# Crystals that contain iridium: net spin moment per atom and degree of spin polarisation near the Fermi level

Using SIESTA 5.4.2 with vdW-DF-cx, we obtained the net spin moment per atom and degree of spin polarisation near the Fermi level of 7 crystals that contain iridium, listed in the table below. The crystal structures had been relaxed with PBEsol before these calculations.

\begin{tabular}{lrr}
\hline
crystal & net moment per atom (μB) & degree of spin polarisation (\%) \\
\hline
CoIr (R-3m) & 0.66 & 4 \\
Co2RhIr (P3m1) & 0.81 & 4 \\
MnCoIr (Imma) & 1.69 & 12 \\
Co3Ir (P4/mmm) & 1.01 & 15 \\
CoIr (P-3m1) & 0.79 & 9 \\
Al2FeIr (Heusler) & 0.05 & 26 \\
Co3Ir (R-3m) & 1.21 & 23 \\
\hline
\end{tabular}

In these data, the degree of spin polarisation near the Fermi level does not follow the net spin moment per atom in any clear way.